## Calculated density, mean nearest-neighbour distance and band gap of crystals of space group P4/mmm that contain bromine

I calculated the density, mean nearest-neighbour distance and band gap of 12 crystals of space group P4/mmm that contain bromine with PBEsol, using VASP, and the values are collected below.

```
crystal,density (g/cm³),mean nearest-neighbour distance (Å),band gap (eV)
La2GaBiBr3,5.8,2.956,0.00
Cs2InAgBr6,4.9,2.899,0.00
Ag2IBr,7.0,2.895,0.23
Cs2SnPbBrCl5,4.0,3.015,0.86
K2HBr,2.1,3.146,3.11
KBaI2Br,3.1,3.457,3.21
Cs3LiIBrCl2,3.3,3.362,3.44
Cs3NaIBrCl2,3.3,3.402,3.57
RbNaBr2,3.2,3.248,3.66
Na2IBr,3.6,3.085,3.75
Cs3KIBrCl2,3.3,3.480,4.08
Cs3RbIBrCl2,3.5,3.530,4.12
```

Crystals with a higher density mostly have a smaller mean nearest-neighbour distance. One exception is Cs3RbIBrCl2: its density is higher than that of K2HBr (3.5 g/cm³ against 2.1 g/cm³), yet its mean nearest-neighbour distance is larger (3.530 Å against 3.146 Å). Averaged over the 3 crystals that contain potassium, the density is 2.8 g/cm³, against 4.3 g/cm³ for the rest. Of all entries, Ag2IBr shows the highest density, at 7.0 g/cm³, while the lowest density belongs to K2HBr, at 2.1 g/cm³. I expect the PBEsol band gaps to be somewhat small, since they are usually below measured ones.